Listed are 13 films with (001) faces with their band gap and electron affinity, as calculated with PBE0@PBE in GPAW 26.7.0. Before these calculations, the structures were relaxed with PBEsol.

\begin{tabular}{lrrrr}
\hline
crystal & crystal structure & film & band gap (eV) & electron affinity (eV) \\
\hline
MgZnO2(001) & I4\_1/amd & 4.3 Å & 3.7 & 2.619 \\
NaPF6(001) & Fm-3m & 3.9 Å & 10.1 & 1.260 \\
RbSO2F(001) & P2\_1/m & 6.8 Å & 6.9 & 0.913 \\
ZnO(001) & rock salt & 10.7 Å & 3.3 & 3.634 \\
ZrO2(001) & P2\_1/c & 10.4 Å & 6.2 & 2.433 \\
ZrHfO4(001) & P2\_1 & 5.2 Å & 5.1 & 1.044 \\
SnF2(001) & P4\_12\_12 & 6.1 Å & 4.7 & 1.998 \\
Ir2SbAsS2(001) & P2\_1 & 17.7 Å & 1.7 & 4.072 \\
GeSnO4(001) & P-42\_1m & 6.1 Å & 3.8 & 5.905 \\
YNbO4(001) & P2/c & 13.1 Å & 6.1 & 2.670 \\
MgGeO3(001) & C2/c & 7.6 Å & 4.4 & 3.892 \\
SrF2(001) & Pnma & 14.8 Å & 8.8 & 0.625 \\
LiAgCl2(001) & – & 11 Å, Li at the surface & 4.3 & 2.547 \\
\hline
\end{tabular}

A larger band gap tends to go with a smaller electron affinity. The tendency does not hold for MgGeO3(001) and MgZnO2(001): the band gap of MgGeO3(001) is larger (4.4 eV against 3.7 eV), while its electron affinity is larger (3.892 eV against 2.619 eV). The band gap ranges from 1.7 eV for Ir2SbAsS2(001) to 10.1 eV for NaPF6(001).